**Maximum atomic spin moment, density of states near the Fermi level and degree of spin polarisation near the Fermi level in a set of crystals of three elements**

The following table holds calculated values. It gives the maximum atomic spin moment, density of states near the Fermi level and degree of spin polarisation near the Fermi level for 14 crystals of three elements. The calculations used PBEsol in VASP 6.6.1. The structures used here were not relaxed with the same method. Their relaxation had been done with PBE. The column for mean atomic mass needs no calculation. It is taken from the chemical formula.

| crystal | structure | max. spin moment of an atom (μB) | mean atomic mass (u) | DOS within 0.2 eV of the Fermi level (states/eV per atom) | degree of spin polarisation (%) |
|---|---|---|---|---|---|
| MnFeCo2 | Immm | 2.7 | 57 | 1.04 | 5.9 |
| CoNiRu | P3m1 | 1.5 | 73 | 1.48 | 20.0 |
| MnFeCo6 | Fm-3m | 2.6 | 58 | 1.51 | 22.6 |
| V2SeS | P-6m2 | 1.7 | 53 | 0.85 | 25.6 |
| MgCu3O4 | P-43m | 0.5 | 35 | 0.92 | 25.6 |
| TaVSe5 | I4mm | 0.8 | 90 | 0.60 | 29.7 |
| MnCoP | P-62m | 2.7 | 48 | 0.55 | 40.1 |
| Mn2AlSb | P2_1 | 2.3 | 65 | 0.52 | 44.7 |
| CoAuPb4 | I422 | 1.4 | 181 | 0.85 | 45.7 |
| Fe2CoAg | Pmmm | 2.7 | 70 | 0.77 | 58.9 |
| ScCo4Si | P-6m2 | 1.4 | 51 | 1.20 | 59.6 |
| CoCu2Ag | C2/m | 1.6 | 73 | 0.92 | 62.5 |
| CoNiCu | Imm2 | 1.7 | 60 | 1.24 | 73.8 |
| Co3Ni3Cu2 | R-3m | 1.8 | 60 | 1.38 | 76.5 |

Knowing the mean atomic mass of a crystal here says little about its degree of spin polarisation near the Fermi level. Consider the 4 crystals that contain copper. Their degree of spin polarisation near the Fermi level has a mean of 59.6 %. The other crystals have a mean degree of spin polarisation near the Fermi level of 35.3 %.